### Calculated values of band gaps for crystals of space group Amm2

Calculations with PBE0, carried out in Quantum ESPRESSO 7.5, gave the band gaps of 8 crystals of space group Amm2 shown in the table. Before the properties were calculated, each structure had been relaxed at the PBEsol level. Unlike the other columns, the mean atomic mass was derived from the chemical formula rather than from the calculations.

```
crystal,band gap (eV),mean atomic mass (u)
LiNbO3,4.6,30
Mg3CdO4,3.9,31
NaNbO3,4.2,33
KNbO3,4.0,36
MgZn2CdO4,2.9,41
RbNbO3,4.3,45
Zn3CdO4,2.5,47
RbNbS3,1.4,55
```

The band gap was largest for LiNbO3 (4.6 eV) and smallest for RbNbS3 (1.4 eV). In most cases, a higher mean atomic mass was accompanied by a smaller band gap.

Compared with Mg3CdO4, RbNbO3 had a higher mean atomic mass (45 u against 31 u) but a larger band gap (4.3 eV against 3.9 eV), contrary to the trend. In the series LiNbO3 4.6 eV, NaNbO3 4.2 eV, KNbO3 4.0 eV, RbNbO3 4.3 eV, where only one element changed down a group, the band gap did not change monotonically.